Each of the 10 crystals of space group R-3m below appears with its Poisson's ratio, density and elastic constant C33, computed with MACE-MPA-0 in MACE 0.3.16.

```
crystal    Poisson's ratio  density (g/cm³)  C33 (GPa)
LiMnS2               0.213             3.28      66.16
LuSiO                0.255             7.51     214.22
MgSiAs2              0.276             4.47     118.05
Li4HgP2              0.276             3.58      80.19
Pb5SeS4              0.286             7.41      69.26
Ge4SnSe5             0.288             5.66      80.91
TiCo4Mo              0.309             8.49     278.18
Zr2Co3Os             0.355            10.38     277.22
Al2PN                0.361             3.47     248.77
Fe3Mo3Sn2            0.427             9.65     288.58
```

On the whole, the elastic constant C33 follows the Poisson's ratio, with a higher Poisson's ratio usually accompanied by a higher elastic constant C33. This does not hold for Pb5SeS4 and LuSiO. The Poisson's ratio of Pb5SeS4 is higher (0.286 against 0.255), while its elastic constant C33 is lower (69.26 GPa against 214.22 GPa). Of all entries, Fe3Mo3Sn2 has the highest elastic constant C33 (288.58 GPa) and LiMnS2 the lowest (66.16 GPa).